The table below gives mean nearest-neighbour distance, formation energy, band gap and maximum zone-centre phonon frequency without LO shift for 8 crystals of space group I4/m, all calculated with LDA using VASP.

\begin{tabular}{lrrrr}
\hline
crystal & mean nearest-neighbour distance (Å) & formation energy (eV/atom) & band gap (eV) & max. phonon at Γ, no LO shift (cm⁻¹) \\
\hline
Li2BiH5 & 1.8647 & 0.0755 & 0.00 & 1529 \\
Li2BiCl5 & 2.3929 & -1.5226 & 2.10 & 506 \\
TiSnPb2O6 & 2.0862 & -2.2110 & 2.31 & 786 \\
Ba2TaBiO6 & 2.1675 & -2.9005 & 2.52 & 783 \\
Ca2TiSnO6 & 2.0319 & -3.0834 & 3.30 & 822 \\
Sr2TiSnO6 & 2.0724 & -3.1154 & 3.20 & 808 \\
Sr2HfSnO6 & 2.1466 & -3.2416 & 4.45 & 816 \\
Sr2HfTiO6 & 2.0781 & -3.6996 & 2.76 & 844 \\
\hline
\end{tabular}

Band gap ranges from 0.00 eV for Li2BiH5 up to 4.45 eV for Sr2HfSnO6. Where the formation energy is higher, the band gap is usually smaller. One case against the trend: for Ca2TiSnO6 the formation energy is -3.0834 eV/atom and the band gap is 3.30 eV, for Sr2HfTiO6 the formation energy is -3.6996 eV/atom and the band gap is 2.76 eV. The higher formation energy here comes with the larger band gap. The 3 crystals that contain bismuth have a mean band gap of 1.54 eV. The others average 3.20 eV.